**Crystals that contain aluminium, formation energy and mean nearest-neighbour distance**

For 15 crystals that contain aluminium I computed the formation energy and mean nearest-neighbour distance using MACE-MPA-0 as implemented in MACE. The values are collected below. Unlike the other columns, the mean atomic mass needs no calculation, since the formula fixes it.

```
crystal,structure,formation energy (eV/atom),mean nearest-neighbour distance (Å),mean atomic mass (u)
ZrAlMoN3,I4mm,-0.9568,2.093,42.70
Sc2AlGa3PN5,P3,-0.9508,2.007,35.59
AlIn2As2N,P3m1,-0.0851,2.342,70.08
Al8Sb3P2N3,P3m1,-0.3833,2.219,42.82
ScAlN2,I4_1/amd,-1.4947,2.044,24.99
Al2Ga,C2/c,0.0196,2.851,41.23
Al2Pt,I4/mcm,-0.7324,2.629,83.01
TaNb2AlW4,P4/mmm,0.0220,2.785,141.14
AlGaIn2P4,R3m,-0.3482,2.434,56.28
TaAl2,Cmmm,-0.2325,2.735,78.30
AlGa2InSb2As2,Pm,-0.2349,2.561,84.33
Nb3Al4Co3Cu2,C222,-0.0688,2.566,57.54
Al2Ga4As3P3,Cm,-0.4407,2.413,54.21
Al3GaSb4,I-42m,-0.1693,2.687,79.71
AlSi2O6,C222,-2.7354,1.634,19.91
```

Al2Ga has the largest mean nearest-neighbour distance in the table, 2.851 Å, and AlSi2O6 the smallest, 1.634 Å. Crystals with a higher formation energy mostly have a larger mean nearest-neighbour distance as well, though not without exceptions. An exception I find is AlIn2As2N, whose formation energy (-0.0851 eV/atom) is higher than that of Al2Pt (-0.7324 eV/atom) while its mean nearest-neighbour distance (2.342 Å) is smaller than that of Al2Pt (2.629 Å).